Poisson's ratio, transverse speed of sound and shear modulus across a set of crystals of space group Cm

I ran MACE-MPA-0 calculations in MACE for 11 crystals of space group Cm, and the table gives the resulting Poisson's ratio, transverse speed of sound and shear modulus. The mean atomic mass was derived from the formula rather than from the runs. The calculations did not establish that every crystal here can be made. Several are known only on paper.

| crystal | Poisson's ratio | mean atomic mass (u) | transverse speed of sound (km/s) | shear modulus (GPa) |
|---|---|---|---|---|
| ZrTaNbN3 | 0.2821 | 67.85 | 3.97 | 158.19 |
| B4PN3 | 0.2654 | 14.53 | 6.46 | 134.61 |
| TaNb3As4 | 0.2611 | 94.92 | 3.42 | 105.37 |
| Co2NiCu | 0.2938 | 60.03 | 3.17 | 89.68 |
| ZrTaNb5N7 | 0.3817 | 59.63 | 2.93 | 75.29 |
| LaLuTaAsO8 | 0.2947 | 58.15 | 3.14 | 74.59 |
| NiPd6PtSi4Ge4 | 0.3268 | 80.95 | 2.41 | 50.96 |
| CoNi2PdSi8 | 0.3859 | 42.28 | 2.80 | 39.27 |
| Y2TiSiO7 | 0.3446 | 33.25 | 3.18 | 39.09 |
| MgZn4CdO6 | 0.3656 | 41.19 | 2.55 | 34.80 |
| Al8In2Sb4AsP5 | 0.3089 | 58.12 | 2.78 | 29.73 |

The transverse speed of sound ranged from 2.41 km/s for NiPd6PtSi4Ge4 up to 6.46 km/s for B4PN3. Crystals with a higher shear modulus mostly had a higher transverse speed of sound as well.

This did not hold for ZrTaNb5N7 compared with Y2TiSiO7. With a higher shear modulus of 75.29 GPa against 39.09 GPa, ZrTaNb5N7 still had a lower transverse speed of sound, 2.93 km/s against 3.18 km/s. NiPd6PtSi4Ge4 and Al8In2Sb4AsP5 broke the trend as well: NiPd6PtSi4Ge4 had the higher shear modulus (50.96 GPa against 29.73 GPa), yet its transverse speed of sound was lower than that of Al8In2Sb4AsP5 (2.41 km/s against 2.78 km/s). The 3 crystals that contain nitrogen had a mean transverse speed of sound of 4.45 km/s, against 2.93 km/s for the rest.